Here are 10 crystals of space group Pmc2_1 together with their density and band gap. These values are calculated, not measured: the method is PBE+D3(BJ), and the program is GPAW.

| crystal | density (g/cm³) | band gap (eV) |
|---|---|---|
| LiHS | 1.490 | 3.41 |
| Sb2SeSI2 | 5.651 | 1.31 |
| LiHO | 1.714 | 4.66 |
| W2TeS3 | 8.536 | 0.74 |
| Sn2SeS3 | 4.891 | 0.72 |
| W2SeS3 | 8.339 | 0.83 |
| Mo2SeS3 | 5.683 | 0.71 |
| WMoTeSe3 | 8.536 | 0.73 |
| SeO2 | 4.174 | 3.48 |
| SO2 | 2.455 | 4.08 |

Sn2SeS3 and WMoTeSe3 have almost equal band gap, 0.72 eV and 0.73 eV. Their density, however, is quite different, 4.891 g/cm³ for Sn2SeS3 and 8.536 g/cm³ for WMoTeSe3. Here the two properties run against each other: where the band gap is larger, the density is usually lower. Compare W2SeS3 and Sn2SeS3. W2SeS3 has the larger band gap, 0.83 eV against 0.72 eV. But its density, 8.339 g/cm³, is higher than the 4.891 g/cm³ of Sn2SeS3. If we pick out the 3 crystals that contain tungsten, their mean density is 8.470 g/cm³, compared with 3.723 g/cm³ for the remaining ones.

Band gaps calculated with PBE+D3(BJ) are usually smaller than measured ones.